For 6 crystals of space group Pm, the table gives the band gaps as calculated with TASK in GPAW. The geometries come from an earlier relaxation with PBEsol. The column of mean atomic mass is derived from the formula rather than calculated.

| crystal | mean atomic mass (u) | band gap (eV) |
|---|---|---|
| In4Te3S | 109.27 | 0.16 |
| Mg2Zn2CdTe5 | 92.98 | 2.67 |
| Ge4Te2SeS | 82.09 | 0.25 |
| Hf2SiGeO8 | 48.81 | 3.95 |
| Mg8Cd2TeSeS8 | 44.12 | 2.97 |
| GaAl3N4 | 25.84 | 4.98 |

The mean atomic mass and the band gap tend to move in opposite directions across the table. The tendency does not hold for Mg2Zn2CdTe5 and Ge4Te2SeS: the mean atomic mass of Mg2Zn2CdTe5 is higher (92.98 u against 82.09 u), but its band gap, 2.67 eV, is larger than that of Ge4Te2SeS, 0.25 eV. Averaged over the 3 crystals that contain sulfur, the band gap is 1.13 eV, against 3.87 eV for the rest.